This data set lists the gap between filled and empty levels and defect formation energy of 10 point defects in crystals that contain lutetium, all calculated with PBE in GPAW.

```
crystal    crystal structure                                              defect  gap between filled and empty levels (eV)  defect formation energy (eV)
La2LuY3O9                 Cm    Lu-on-Y antisite (site 3 of 3), cell of 30 atoms                                     3.639                           0.3
LuVO4                 I4_1/a                    H interstitial, cell of 25 atoms                                     0.074                           0.7
KLuS2                   R-3m                    S interstitial, cell of 29 atoms                                     2.422                           1.6
RbLuS2                  R-3m                   Rb interstitial, cell of 29 atoms                                     0.000                           3.3
Lu2TaNbO8                 P2                   Cu interstitial, cell of 25 atoms                                     0.000                           4.1
RbLuSe2                 R-3m                        Se vacancy, cell of 27 atoms                                     0.295                           4.5
NaLuS2                  R-3m                         S vacancy, cell of 27 atoms                                     0.468                           4.6
LuF3                   P-3c1  F vacancy (next to 6 F and 3 Lu), cell of 23 atoms                                     0.587                           5.9
LuYO3                    R32                         Y vacancy, cell of 29 atoms                                     0.021                          12.7
LuYTa2O8                  P2          Ta vacancy (site 2 of 2), cell of 23 atoms                                     0.244                          14.9
```

Knowing the defect formation energy of a crystal in this set does not tell you much about its gap between filled and empty levels.